**Results on mean nearest-neighbour distance and surface energy for films with (0001) faces**

The following table gives calculated values for 11 films with (0001) faces. The mean nearest-neighbour distance and surface energy were computed with MACE-MPA-0, and all runs were performed with MACE.

```
crystal         crystal structure    film  mean nearest-neighbour distance (Å)  surface energy (J/m²)
TiOF(0001)                   R-3m  11.5 Å                               2.0929                   -0.1
Na3Bi(0001)              P6_3/mmc  14.4 Å                               3.1947                    0.2
Zn(0001)                      hcp  12.4 Å                               2.6524                    0.3
Sr3CrN3(0001)              P6_3/m   5.2 Å                               2.0761                    0.5
Ce2O3(0001)                 P-3m1   5.9 Å                               2.3689                    0.7
Nb3Te4(0001)               P6_3/m   9.1 Å                               2.7589                    0.7
MgSiO3(0001)                  R-3   9.2 Å                               1.8242                    1.0
AlCo2Si2(0001)              P-3m1   4.6 Å                               2.3124                    1.5
CrSi2(0001)                P6_222   8.5 Å                               2.4253                    1.6
Ge3N4(0001)                P6_3/m   7.8 Å                               1.8084                    1.8
Ti(0001)                      hcp  13.9 Å                               2.8135                    1.9
```

Within this set of crystals, the surface energy gives no reliable indication of the mean nearest-neighbour distance. The largest mean nearest-neighbour distance in the table belongs to Na3Bi(0001) (3.1947 Å), the smallest to Ge3N4(0001) (1.8084 Å).